**Results for films with (11-20) faces: surface energy and mean nearest-neighbour distance**

The table below lists the surface energy and mean nearest-neighbour distance of 12 films with (11-20) faces, calculated with PBEsol in the unnamed plane-wave code.

\begin{tabular}{lrrrr}
\hline
crystal & crystal structure & film & surface energy (J/m²) & mean nearest-neighbour distance (Å) \\
\hline
TlBiTe2(11-20) & R-3m & 11.2 Å & 0.426 & 3.098 \\
CdSnSb2(11-20) & R3m & 9.3 Å & 0.398 & 2.775 \\
SrPdAs(11-20) & P6\_3/mmc & 6.4 Å & 1.104 & 2.664 \\
CaCdGeP2(11-20) & P6\_3mc & 7.9 Å & 0.712 & 2.485 \\
VSi2(11-20) & P6\_222 & 7.5 Å & 2.503 & 2.451 \\
MgCdSeS(11-20) & P3m1 & 4.2 Å & 0.384 & 2.430 \\
ZnAl4As4Se(11-20) & R3m & 6.0 Å & 0.777 & 2.416 \\
Ga4SbAsP2(11-20) & R3m & 6.0 Å & 0.687 & 2.405 \\
VTl2CS(11-20) & P-6m2 & 6.9 Å & 0.302 & 2.358 \\
ZnS(11-20) & R3m & 7.6 Å & 0.504 & 2.260 \\
NaBiO3(11-20) & R-3 & 5.6 Å & 0.746 & 2.088 \\
NaCoO2(11-20) & R-3m & 7.2 Å & 1.798 & 1.970 \\
\hline
\end{tabular}

The highest surface energy here is that of VSi2(11-20), 2.503 J/m², and the lowest is found for VTl2CS(11-20), 0.302 J/m². Knowing the surface energy of a crystal in this table tells us little about its mean nearest-neighbour distance. The 3 crystals that contain sulfur have a mean surface energy of 0.397 J/m², compared with 1.017 J/m² for the others.